We have now calculated the volume per atom and density for 16 crystals that contain strontium, using PET-MAD-S 1.6+D3(BJ) in UPET 0.3.1, and the results are collected in the table. Unlike the other columns, the mean atomic mass comes straight from the formula rather than from the calculations.

<table>
<tr><th>crystal</th><th>volume per atom (Å³)</th><th>density (g/cm³)</th><th>mean atomic mass (u)</th></tr>
<tr><td>SrTiO3 (Amm2)</td><td>11.8</td><td>5.16</td><td>36.7</td></tr>
<tr><td>Sr2ZrTiO6 (I4/m)</td><td>12.8</td><td>5.34</td><td>41.0</td></tr>
<tr><td>SrSi2 (P4_332)</td><td>22.8</td><td>3.49</td><td>47.9</td></tr>
<tr><td>SrTi2PbO6 (I-42m)</td><td>11.9</td><td>6.79</td><td>48.7</td></tr>
<tr><td>Sr2H2BrCl (P4mm)</td><td>20.4</td><td>3.97</td><td>48.8</td></tr>
<tr><td>SrCu2O2 (I4_1/amd)</td><td>14.3</td><td>5.72</td><td>49.3</td></tr>
<tr><td>Sr4MgZnN4 (Cmmm)</td><td>19.3</td><td>4.27</td><td>49.6</td></tr>
<tr><td>Sr2HfTiO6 (I4/m)</td><td>12.7</td><td>6.53</td><td>49.8</td></tr>
<tr><td>BaSrZr2O6 (Pmm2)</td><td>14.4</td><td>5.80</td><td>50.3</td></tr>
<tr><td>Sr2AlBiO6 (Fm-3m)</td><td>12.4</td><td>6.77</td><td>50.7</td></tr>
<tr><td>Sr2SeSO2 (Cc)</td><td>21.2</td><td>4.15</td><td>53.0</td></tr>
<tr><td>Sr2SCl2 (Ibam)</td><td>32.2</td><td>2.87</td><td>55.6</td></tr>
<tr><td>SrHfO3 (P4/mbm)</td><td>13.6</td><td>7.69</td><td>62.8</td></tr>
<tr><td>Sr2IBrCl2 (R3m)</td><td>33.7</td><td>3.72</td><td>75.5</td></tr>
<tr><td>SrPbBr4 (P4/nmm)</td><td>32.1</td><td>5.30</td><td>102.4</td></tr>
<tr><td>SrTe (rock salt)</td><td>36.7</td><td>4.87</td><td>107.6</td></tr>
</table>

None of the other crystals reaches the volume per atom of SrTe, which is 36.7 Å³, and none goes below that of SrTiO3, which is 11.8 Å³. Where the density is higher, the volume per atom is usually smaller.

The trend does not hold for SrHfO3 compared with SrTiO3. With 7.69 g/cm³ against 5.16 g/cm³, SrHfO3 has the higher density, but its volume per atom of 13.6 Å³ is larger than that of SrTiO3, which is 11.8 Å³. In SrHfO3 the atoms have more room than in SrTiO3, but they are also heavier on average, 62.8 u versus 36.7 u. Because density is mass divided by volume, this heavier mass is what makes SrHfO3 the denser one. Likewise, SrTe has a higher density than SrSi2 (4.87 g/cm³ and 3.49 g/cm³), while its volume per atom is larger, with 36.7 Å³ for SrTe and 22.8 Å³ for SrSi2. SrTe has the larger volume per atom, yet it is the denser of the two. The reason is that its atoms are heavier on average, 107.6 u against 47.9 u for SrSi2. Since density is the mean atomic mass divided by the volume per atom, that accounts for it. For the 9 crystals that contain oxygen, the volume per atom comes to 13.9 Å³ on average, against 28.2 Å³ for the remaining ones. Sr2ZrTiO6 and SrPbBr4 have almost the same density (5.34 g/cm³ and 5.30 g/cm³), but their volume per atom differs clearly, 12.8 Å³ against 32.1 Å³.